This table holds 10 films that contain niobium. For each one it gives the density of states near the Fermi level, surface energy and work function, as calculated with r2SCAN in GPAW.

```
crystal          crystal structure    film  DOS within 0.2 eV of the Fermi level (states/eV per atom)  surface energy (J/m²)  work function (eV)
Ta5NbN6(10-10)               P-62m   4.5 Å                                                      0.962                   3.53                4.70
Ta3NbC4(010)                  C2/m   7.9 Å                                                      0.445                   3.43                3.86
Ta2NbC3(10-10)               P-3m1   8.2 Å                                                      0.307                   3.30                4.21
Nb2PtRu(110)                P4/mmm   6.0 Å                                                      0.980                   2.41                4.60
NbSi2(0001)                 P6_422  11.0 Å                                                      0.714                   2.40                4.05
NbAsP(100)                    C2/m  15.8 Å                                                      0.168                   2.21                3.75
TiNbAl6(010)                  C2/m   9.5 Å                                                      0.542                   2.07                4.40
TiNbSi2Ge2(100)                 C2   6.4 Å                                                      0.510                   1.80                4.26
NbC(001)                 rock salt   8.9 Å                                                      0.358                   1.52                3.55
Ti2NbWO8(001)                 Immm   6.8 Å                                                      0.931                   0.86                4.44
```

For these crystals, the work function and the surface energy do not seem to be related. TiNbAl6(010) and Ti2NbWO8(001) are close in work function, with 4.40 eV and 4.44 eV. In surface energy they are far apart, at 2.07 J/m² and 0.86 J/m².